# Calculated change in volume per atom and maximum gap near the Fermi level of point defects in crystals that contain carbon

For 8 point defects in crystals that contain carbon, the change in volume per atom and maximum gap near the Fermi level were calculated with PBE, using Quantum ESPRESSO 7.5, and are collected in the following table.

| crystal | crystal structure | defect | change in volume (%) | max. gap near the Fermi level (eV) |
|---|---|---|---|---|
| SiPbC2 | R3m | 14.3% Bi, −1% biaxial strain in the (0001) plane | 1.13 | 0.235 |
| BC2N | P222_1 | 25% S | 12.64 | 0.253 |
| Si2GeC3 | P3m1 | Ga-doped, cell of 24 atoms | 1.24 | 0.615 |
| Si6GeC5 | P31m | P-doped, cell of 36 atoms | 0.20 | 0.682 |
| SiSnC2 | P6_3mc | B-doped, cell of 32 atoms | 1.03 | 1.021 |
| Si4SnC5 | P3m1 | 5% B | 1.01 | 1.040 |
| Si4GeC5 | Cm | N-doped, cell of 30 atoms | −0.80 | 1.468 |
| SiC | P6_3mc | 6.25% B, +4.5% biaxial strain in the (0001) plane | 0.73 | 1.626 |

The largest change in volume per atom in the table is found for BC2N with 25% S (12.64 %), and the smallest for N-doped Si4GeC5 (−0.80 %). A tendency can be seen for the maximum gap near the Fermi level to be smaller where the change in volume per atom is larger. An exception is seen with Si4SnC5 with 5% B and P-doped Si6GeC5: Si4SnC5 with 5% B has the larger change in volume per atom (1.01 % against 0.20 %), yet its maximum gap near the Fermi level (1.040 eV) is larger than that of P-doped Si6GeC5 (0.682 eV).